## Survey of gap between filled and empty levels, defect formation energy and maximum shift of a host atom in point defects in crystals that contain magnesium

Calculations with PBE+D3(BJ) in VASP 6.6.1 gave the gap between filled and empty levels, defect formation energy and maximum shift of a host atom of the 16 point defects in crystals that contain magnesium shown below.

| crystal | crystal structure | defect | gap between filled and empty levels (eV) | defect formation energy (eV) | max. shift of a host atom (Å) |
|---|---|---|---|---|---|
| MgAl2SiO6 | P-3m1 | Mg vacancy, cell of 39 atoms | 0.000 | 9.26 | 0.12 |
| MgSiO3 | R3c | Mg vacancy, cell of 39 atoms | 0.000 | 8.51 | 0.13 |
| MgI2 | CdI2 type | Mg-on-I antisite, cell of 27 atoms | 0.000 | 8.49 | 0.65 |
| Mg4H2O5 | P-3m1 | O vacancy (site 3 of 3), cell of 43 atoms | 1.806 | 6.96 | 0.01 |
| Mg2ZnO3 | P-3m1 | O vacancy (next to 6 Mg), cell of 23 atoms | 1.095 | 6.94 | 0.01 |
| MgSnO2 | P2_1/m | O vacancy (next to 4 Sn), cell of 31 atoms | 1.114 | 4.14 | 0.17 |
| MgHgI4 | P2_1/m | Mg vacancy, cell of 23 atoms | 1.517 | 3.96 | 1.68 |
| MgSn3O4 | P2_1/m | O vacancy (site 1 of 4), cell of 31 atoms | 0.438 | 3.88 | 0.18 |
| MgPb3I8 | P2/m | Pb vacancy (site 2 of 2), cell of 23 atoms | 0.000 | 3.39 | 0.15 |
| Mg3H4O5 | P-3m1 | H vacancy (site 1 of 2), cell of 47 atoms | 0.000 | 2.78 | 0.36 |
| MgPbO2 | P4mm | Pb vacancy, cell of 31 atoms | 0.765 | 2.74 | 1.05 |
| MgBr2 | CdI2 type | Li interstitial, −0.5% biaxial strain in the (0001) plane, cell of 28 atoms | 0.000 | 1.31 | 0.17 |
| Mg3Cl5F | P3m1 | Cl interstitial, cell of 37 atoms | 0.841 | 1.25 | 2.23 |
| Mg3H4Se5 | P-3m1 | H interstitial, cell of 37 atoms | 0.000 | 1.11 | 2.72 |
| MgSn2O3 | P2_1/m | Mg-on-Sn antisite (site 1 of 2), cell of 24 atoms | 1.488 | -1.93 | 0.05 |
| MgZn2Sn3O6 | Pm | O interstitial, cell of 25 atoms | 1.227 | -2.99 | 1.71 |

The gap between filled and empty levels and the defect formation energy show no evident connection here.

The energies refer to neutral defects, with the pure elements as the source and sink of atoms.